Films that contain antimony: mean nearest-neighbour distance and surface energy

Listed are 8 films that contain antimony. For each, mean nearest-neighbour distance and surface energy were calculated with PET-OMat-S, using UPET.

| crystal | crystal structure | film | mean nearest-neighbour distance (Å) | surface energy (J/m²) |
|---|---|---|---|---|
| B2SbAs(11-20) | R3m | 8.9 Å | 2.11 | 1.16 |
| TiCoSb(110) | half-Heusler | 8.3 Å | 2.42 | 1.72 |
| ZnInNiSb(11-20) | P3m1 | 4.2 Å | 2.52 | 0.65 |
| NaSbSeS(11-20) | R3m | 8.1 Å | 2.59 | 0.16 |
| MnPtSb(110) | half-Heusler | 8.7 Å | 2.62 | 0.98 |
| In3SbAs2(11-20) | P3m1 | 4.4 Å | 2.67 | 0.32 |
| In5Sb3As2(11-20) | R3m | 6.7 Å | 2.77 | 0.38 |
| GeSb2Te4(10-11) | R-3m | 7.5 Å | 2.86 | 0.16 |

In most cases, the larger the mean nearest-neighbour distance, the lower the surface energy. One exception: mean nearest-neighbour distance is 2.77 Å for In5Sb3As2(11-20) and 2.59 Å for NaSbSeS(11-20), while surface energy is 0.38 J/m² for In5Sb3As2(11-20) and 0.16 J/m² for NaSbSeS(11-20), so the surface energy of In5Sb3As2(11-20) is higher despite its larger mean nearest-neighbour distance.